**Selected crystals of two elements and their calculated density of states near the Fermi level, Fermi velocity, longitudinal speed of sound and Debye temperature**

Calculations with LDA in GPAW provided the density of states near the Fermi level, Fermi velocity, longitudinal speed of sound and Debye temperature of the 10 crystals of two elements collected in the following table.

| crystal | structure | DOS within 0.2 eV of the Fermi level (states/eV per atom) | mean Fermi velocity (×10⁵ m/s) | longitudinal speed of sound (km/s) | elastic Debye temperature (K) |
|---|---|---|---|---|---|
| Ti3Hg | Cu3Au type | 1.2 | 2.3 | 4.968 | 334 |
| LuPd3 | Cu3Au type | 0.6 | 3.9 | 4.558 | 313 |
| TaPt | Pmma | 0.8 | 4.2 | 4.736 | 334 |
| TaHg3 | Cu3Au type | 0.3 | 6.4 | 3.527 | 218 |
| HgSe | rock salt | 0.5 | 7.2 | 3.309 | 185 |
| LiAu3 | Cu3Au type | 0.3 | 7.4 | 3.519 | 210 |
| Li2Zn | P6/mmm | 0.4 | 8.2 | 4.623 | 361 |
| Li3Ga | Fm-3m | 0.4 | 8.3 | 4.771 | 372 |
| LiZn | Fd-3m | 0.3 | 10.3 | 4.699 | 380 |
| Ag3Au | Cu3Au type | 0.3 | 10.8 | 3.900 | 224 |

The longitudinal speed of sound ranges from 3.309 km/s for HgSe to 4.968 km/s for Ti3Hg. In general, the longitudinal speed of sound tends to be higher where the Debye temperature is higher. A counterexample is provided by LiZn and Ti3Hg. With a Debye temperature of 380 K, LiZn exceeds the 334 K of Ti3Hg in this respect, yet its longitudinal speed of sound is lower: 4.699 km/s, as opposed to 4.968 km/s for Ti3Hg.